Computed maximum zone-centre phonon frequency without LO shift and mean nearest-neighbour distance for a set of crystals that contain platinum

Listed here are 18 crystals that contain platinum together with their maximum zone-centre phonon frequency without LO shift and mean nearest-neighbour distance, as calculated in GPAW 26.7.0 at the PBEsol level.

| crystal | structure | max. phonon at Γ, no LO shift (cm⁻¹) | mean nearest-neighbour distance (Å) |
|---|---|---|---|
| CePt | CsCl type | 100.33 | 3.0408 |
| PtBi2 | I4/mmm | 100.72 | 2.9560 |
| PtReSb | half-Heusler | 159.15 | 2.6643 |
| YPt3 | Cu3Au type | 202.26 | 2.8721 |
| PtGe4 | P4/nbm | 203.26 | 2.5930 |
| MnPt3 | Cu3Au type | 211.77 | 2.7408 |
| Zr2CuPt | P4/mmm | 224.88 | 2.8213 |
| Ga2NiPt | P4/mmm | 227.19 | 2.5559 |
| Ga2CuPt | P4/mmm | 237.81 | 2.6487 |
| NbPtSi | half-Heusler | 247.46 | 2.5744 |
| NiPtRu2 | P-6m2 | 268.72 | 2.5632 |
| Rb2PtCl6 | Fm-3m | 338.07 | 2.5820 |
| TiAl2Pt | P3m1 | 340.02 | 2.6826 |
| LiGa2Pt | Heusler | 357.16 | 2.6435 |
| Al2CuPt | P3m1 | 367.26 | 2.5375 |
| LiTiFePt | F-43m | 482.87 | 2.5577 |
| Pt2NCl | P-4m2 | 727.90 | 2.1209 |
| PtH4 | I4_1md | 2295.63 | 1.6101 |

The maximum zone-centre phonon frequency without LO shift ranges from 100.33 cm⁻¹ for CePt to 2295.63 cm⁻¹ for PtH4. On the whole, the maximum zone-centre phonon frequency without LO shift tends to be lower where the mean nearest-neighbour distance is larger. LiGa2Pt and Ga2NiPt run against this trend. The mean nearest-neighbour distance of LiGa2Pt is larger (2.6435 Å versus 2.5559 Å), while its maximum zone-centre phonon frequency without LO shift is higher (357.16 cm⁻¹ versus 227.19 cm⁻¹). The same departure is seen for TiAl2Pt relative to PtGe4, where TiAl2Pt has the larger mean nearest-neighbour distance (2.6826 Å against 2.5930 Å) and yet a maximum zone-centre phonon frequency without LO shift that is higher (340.02 cm⁻¹ versus 203.26 cm⁻¹).